## Calculated energy above the bulk and effective electron mass of single layers

For 9 single layers, we calculated the energy above the bulk and effective electron mass with r2SCAN+D3(BJ), using VASP 6.6.1, and collect the results in the following table.

| crystal | energy above the bulk (J/m²) | electron mass (mₑ) |
|---|---|---|
| Bi3SbTe3Se3 | 0.312 | 0.1 |
| Ga3InSe4 | 0.258 | 0.2 |
| In4Se3S | 0.250 | 0.2 |
| BiSbS2I2 | 0.381 | 0.3 |
| ZrSn3Se8 | 0.312 | 0.3 |
| ZrS2 | 0.332 | 0.5 |
| AgBiP2Se6 | 0.290 | 0.5 |
| CaH2O2 | 0.505 | 0.8 |
| MgH2O2 | 0.647 | 0.8 |

- The energy above the bulk is highest for MgH2O2 (0.647 J/m²) and lowest for In4Se3S (0.250 J/m²).
- In most cases, a larger effective electron mass goes together with a higher energy above the bulk.
- AgBiP2Se6 is an exception to this trend: its effective electron mass is larger than that of BiSbS2I2 (0.5 mₑ against 0.3 mₑ), yet its energy above the bulk is lower (0.290 J/m² against 0.381 J/m²).
- Averaged over the 5 crystals that contain selenium, the energy above the bulk is 0.284 J/m². For the others, the mean is 0.466 J/m².